For 9 crystals that contain scandium, the band gaps were calculated with PBE0 in VASP and are given below. The crystal structures had been relaxed beforehand with PBE+D3(BJ). No calculation is involved in the mean atomic mass. It is fixed by the formula.

| crystal | mean atomic mass (u) | band gap (eV) |
|---|---|---|
| ScSbTeSe2 (R3m) | 90 | 1.259 |
| ScAuI4 (C2/m) | 125 | 1.894 |
| La3Sc2GaTe9 (P31m) | 115 | 1.932 |
| La3ScGa2Te9 (P31m) | 117 | 1.962 |
| LaScTe3 (P3m1) | 113 | 2.374 |
| CaScH2N (P-6m2) | 20 | 2.437 |
| ScAuBr4 (C2/m) | 94 | 2.581 |
| LiScBr4 (Cmmm) | 62 | 4.128 |
| ScH4NF4 (I4/mcm) | 14 | 8.892 |

In the table, ScSbTeSe2 has the smallest band gap, 1.259 eV, and ScH4NF4 the largest, 8.892 eV. A higher mean atomic mass mostly goes with a smaller band gap. La3ScGa2Te9 has a higher mean atomic mass than ScSbTeSe2, 117 u against 90 u, but a larger band gap, 1.962 eV against 1.259 eV. This runs against the trend. Crystals that contain tellurium, 4 in total, average 1.882 eV in band gap. The remaining crystals average 3.986 eV.